### Volume per atom and density for a set of crystals of space group P3m1

Here we list volume per atom and density for 10 crystals of space group P3m1. The calculations used PET-OMat-S and were run in UPET. Note on mean atomic mass: it is derived from the formula alone.

| crystal | volume per atom (Å³) | density (g/cm³) | mean atomic mass (u) |
|---|---|---|---|
| Sn5C | 29.68 | 5.6 | 101 |
| ZrCdSbN | 24.93 | 5.7 | 85 |
| Ga2InAsP2 | 23.67 | 4.6 | 65 |
| TaGe2Pb2C | 23.37 | 8.9 | 125 |
| ZnCdO2 | 14.62 | 6.0 | 52 |
| PtRh2Ru3 | 14.20 | 13.7 | 117 |
| Zr2Fe8WMo | 13.24 | 9.5 | 76 |
| YAl2GaN4 | 12.69 | 4.4 | 34 |
| YTiO3 | 12.09 | 5.1 | 37 |
| AlSiCN | 10.59 | 3.2 | 20 |

The table shows a trend. Where the volume per atom is larger, the mean atomic mass is mostly higher. Ga2InAsP2 is an exception. Its volume per atom is larger than that of PtRh2Ru3 (23.67 Å³ against 14.20 Å³). Yet its mean atomic mass is lower: 65 u against 117 u.

Sn5C and TaGe2Pb2C are another exception. Sn5C has the larger volume per atom (29.68 Å³ against 23.37 Å³), but its mean atomic mass is lower: 101 u against 125 u. The largest volume per atom belongs to Sn5C (29.68 Å³). The smallest volume per atom belongs to AlSiCN (10.59 Å³). Compare Ga2InAsP2 (volume per atom 23.67 Å³, mean atomic mass 65 u) with TaGe2Pb2C (volume per atom 23.37 Å³, mean atomic mass 125 u). The volume per atom is close, the mean atomic mass is clearly different.